# The band gap and net spin moment per atom of crystals that contain yttrium

The table below lists the band gap and net spin moment per atom of 9 crystals that contain yttrium, as calculated with r2SCAN in GPAW 26.7.0.

| crystal | structure | band gap (eV) | net moment per atom (μB) |
|---|---|---|---|
| Y3VO6 | P-62m | 0.7 | 0.200 |
| YTiAl2O6 | R3 | 0.8 | 0.100 |
| Y2Ru2O7 | Fd-3m | 0.0 | 0.364 |
| YCrO3 | Pnma | 2.1 | 0.600 |
| Y3TiO6 | P-62m | 0.0 | 0.086 |
| Y3CoO6 | P-62m | 0.0 | 0.400 |
| YNi3 | R-3m | 0.0 | 0.173 |
| Y5Mo2O12 | C2/m | 0.4 | 0.053 |
| YFeO3 | P6_3/mmc | 0.3 | 1.000 |

No clear relation between the net spin moment per atom and the band gap was apparent in this table.